# Comparing films that contain germanium by surface energy, ionisation energy and mean nearest-neighbour distance

Here are 11 films that contain germanium, each with its surface energy, ionisation energy and mean nearest-neighbour distance as calculated using PBEsol in VASP 6.6.1.

\begin{tabular}{lrrrrr}
\hline
crystal & crystal structure & film & surface energy (J/m²) & ionisation energy (eV) & mean nearest-neighbour distance (Å) \\
\hline
GeSnSb2Te5(010) & Cm & 12.2 Å & 0.2 & 4.50 & 2.83 \\
GeSb2Te2Se2(10-11) & R-3m & 10.6 Å & 0.3 & 4.51 & 2.72 \\
Ge2TeSe(11-20) & R3m & 10.1 Å & 0.4 & 4.81 & 2.61 \\
GeTe(11-20) & R3m & 6.2 Å & 0.5 & 4.79 & 2.67 \\
InAgGe2O6(11-20) & R-3 & 5.2 Å & 0.5 & 5.71 & 1.86 \\
HfGeO4(100) & Cmmm & 6.5 Å & 0.8 & 8.13 & 1.88 \\
Y2HfGeO7(010) & Cm & 13.9 Å & 1.2 & 5.68 & 1.91 \\
MgGeO3(001) & C2/c & 7.6 Å & 1.4 & 6.60 & 1.79 \\
Si3GeC2(100) & Imm2 & 9.6 Å & 1.5 & 5.32 & 1.95 \\
Al4GeO8(001) & C2/m & 22.7 Å & 1.7 & 6.66 & 1.79 \\
SiGeN2O(010) & Cm & 6.0 Å & 1.9 & 6.60 & 1.68 \\
\hline
\end{tabular}

The ionisation energy spans the range from 4.50 eV for GeSnSb2Te5(010) to 8.13 eV for HfGeO4(100). As a loose trend, the ionisation energy is lower in those crystals whose mean nearest-neighbour distance is larger. One pair that breaks the pattern is HfGeO4(100) and MgGeO3(001). Although HfGeO4(100) has a larger mean nearest-neighbour distance (1.88 Å, compared with 1.79 Å for MgGeO3(001)), its ionisation energy is higher (8.13 eV, compared with 6.60 eV). InAgGe2O6(11-20) and HfGeO4(100) have almost the same mean nearest-neighbour distance, 1.86 Å and 1.88 Å, yet their ionisation energy differs clearly: 5.71 eV against 8.13 eV. The 6 crystals that contain oxygen have a mean ionisation energy of 6.56 eV, against 4.79 eV for the rest.